Computed maximum shift of a host atom and defect formation energy of point defects in crystals that contain selenium

Calculations with rVV10, performed in the unnamed plane-wave code, yield the maximum shift of a host atom and defect formation energy of the 12 point defects in crystals that contain selenium listed below.

```
crystal       crystal structure                                            defect  max. shift of a host atom (Å)  defect formation energy (eV)
TiMoSe2S2                  P3m1               Se-on-Mo antisite, cell of 24 atoms                           0.22                           4.8
WTeSe                    P6_3mc                W-on-Te antisite, cell of 24 atoms                           0.26                           4.4
WMo3Te7Se                  P3m1  W-on-Te antisite (site 5 of 7), cell of 36 atoms                           0.17                           4.3
HfPtTe2Se2                 P3m1                      Hf vacancy, cell of 23 atoms                           0.12                           4.0
W2TeSe3                    Imm2  Te-on-W antisite (site 2 of 3), cell of 24 atoms                           0.58                           3.8
Hf2TeSeS2                  P3m1                      Se vacancy, cell of 23 atoms                           0.04                           3.8
GeSe                       Pnma                 Ge interstitial, cell of 33 atoms                           0.62                           2.4
TaWSe3S                    P3m1                  S interstitial, cell of 25 atoms                           1.80                           1.8
Ge8Te3Se3S2                  Pm        Ge vacancy (site 5 of 8), cell of 31 atoms                           1.12                           1.0
SbAsSe3                    Pnma                 Se interstitial, cell of 41 atoms                           1.19                           0.9
ZrMoSe4                   P-6m2               Zr-on-Mo antisite, cell of 24 atoms                           0.09                          −1.5
W2Mo2Te5Se2S                 Cm                  F interstitial, cell of 25 atoms                           0.12                          −1.7
```

For the crystals in the table, the maximum shift of a host atom does not follow the defect formation energy in any evident way. With respect to the defect formation energy, the extremes are the Se-on-Mo antisite in TiMoSe2S2 at 4.8 eV and the F interstitial in W2Mo2Te5Se2S at −1.7 eV.